# Minimum direct gap, effective electron mass and effective hole mass computed for crystals that contain oxygen

Listed below are minimum direct gap, effective electron mass and effective hole mass for 9 crystals that contain oxygen. None of the values is measured, since all come from GLLB-SC calculations in GPAW 26.7.0. Before these calculations, all structures had been relaxed with PBEsol.

| crystal | structure | minimum direct gap (eV) | electron mass (mₑ) | hole mass (mₑ) |
|---|---|---|---|---|
| NaCoO2 | R-3m | 2.585 | 1.431 | 3.775 |
| MgAl2O4 | spinel | 8.953 | 0.433 | 2.882 |
| CO2 | C2/c | 10.869 | 1.136 | 2.075 |
| AlGaIn2O6 | R3 | 4.308 | 0.293 | 2.031 |
| Ba2SnO4 | I4/mmm | 5.560 | 0.463 | 1.841 |
| BaPb2As2O8 | P1 | 5.798 | 0.563 | 1.839 |
| TiO2 | I4_1/amd | 4.558 | 0.796 | 1.760 |
| Al2O3 | R-3c | 9.610 | 0.425 | 1.076 |
| TaPb2BiO6 | Amm2 | 3.308 | 0.689 | 0.755 |

At 10.869 eV, the minimum direct gap of CO2 is the largest in the set. At 2.585 eV, that of NaCoO2 is the smallest. The table shows no clear relation between the minimum direct gap and the effective electron mass.